### Table of volume per atom, effective electron mass and band gap for crystals that contain silicon

The table lists the volume per atom, effective electron mass and band gap of 6 crystals that contain silicon, as calculated with vdW-DF-C09 in SIESTA. Mean atomic masses are taken from the chemical formula and are not results of the calculations.

| crystal | structure | volume per atom (Å³) | electron mass (mₑ) | mean atomic mass (u) | band gap (eV) |
|---|---|---|---|---|---|
| Si3CO8 | C2/m | 7.7 | 0.64 | 18.69 | 2.74 |
| Sr2SiO4 | I4/mmm | 12.0 | 0.54 | 38.19 | 4.23 |
| ZrSi3O8 | C2/m | 9.1 | 1.19 | 25.29 | 2.93 |
| BaNa2SiS4 | I-42m | 24.1 | 0.48 | 42.45 | 2.91 |
| Si4SnC5 | I-4m2 | 11.6 | 0.29 | 29.11 | 1.06 |
| Zr2SiGeO8 | C2/m | 10.8 | 0.40 | 34.26 | 1.10 |

Where the effective electron mass is larger, the band gap is usually larger too. An exception is Si3CO8: its effective electron mass is larger than that of Sr2SiO4 (0.64 mₑ against 0.54 mₑ), yet its band gap is smaller (2.74 eV against 4.23 eV). Sr2SiO4 has the largest band gap of the table, 4.23 eV, and Si4SnC5 the smallest, 1.06 eV.